# Calculated c-axis product of resistivity and mean free path, lattice parameter a and basal-plane Drude plasma energy for crystals of space group I4/mmm that contain phosphorus

r2SCAN calculations in the unnamed code gave the c-axis product of resistivity and mean free path, lattice parameter a and basal-plane Drude plasma energy listed here for 12 crystals of space group I4/mmm that contain phosphorus.

| crystal | c-axis product of resistivity and mean free path (×10⁻¹⁶ Ω m²) | a (Å) | basal-plane Drude plasma energy (eV) |
|---|---|---|---|
| LiMg2P2 | 17.5 | 4.28 | 2.96 |
| LiCd2P2 | 7.3 | 4.27 | 2.28 |
| CaPd2P2 | 9.6 | 4.14 | 4.45 |
| CaRu2P2 | 14.4 | 4.05 | 3.88 |
| BaRu2P2 | 34.6 | 4.03 | 3.67 |
| LaRu2P2 | 9.2 | 4.03 | 3.89 |
| LaNi2P2 | 13.1 | 3.99 | 3.87 |
| SrRh2P2 | 17.1 | 3.92 | 4.52 |
| BaNi2P2 | 24.8 | 3.91 | 5.64 |
| CaNi2P2 | 10.2 | 3.89 | 4.35 |
| YNi2P2 | 12.7 | 3.86 | 4.03 |
| LiCu2P2 | 16.5 | 3.86 | 4.84 |

The 4 crystals that contain nickel have a mean lattice parameter a of 3.91 Å, the others one of 4.07 Å. A higher basal-plane Drude plasma energy tends to go with a smaller lattice parameter a. CaPd2P2 and LaNi2P2 are an exception. With 4.45 eV against 3.87 eV, CaPd2P2 has the higher basal-plane Drude plasma energy, yet its lattice parameter a of 4.14 Å is larger than the 3.99 Å of LaNi2P2.